# Calculated mean nearest-neighbour distance and density of states near the Fermi level for crystals that contain tellurium

Each of the 7 crystals that contain tellurium in the table was calculated with LDA in SIESTA, and the columns give the mean nearest-neighbour distance and density of states near the Fermi level that came out.

| crystal | mean nearest-neighbour distance (Å) | DOS within 0.2 eV of the Fermi level (states/eV per atom) |
|---|---|---|
| PtSnTe4 (P-3m1) | 2.8439 | 0.46 |
| AuBiTe2 (P3m1) | 2.8097 | 0.23 |
| Al2Te3 (P-3m1) | 2.7330 | 0.33 |
| ReTe2 (CdI2 type) | 2.6907 | 0.86 |
| GaAgTeSe (Pm) | 2.6657 | 0.39 |
| PdPt3Te4 (Cm) | 2.6135 | 0.51 |
| PtIrTe2S2 (Cm) | 2.4803 | 0.28 |

The density of states near the Fermi level spans the range from 0.23 states/eV per atom for AuBiTe2 to 0.86 states/eV per atom for ReTe2. Taken side by side, the density of states near the Fermi level and the mean nearest-neighbour distance of these crystals scatter without a clear pattern.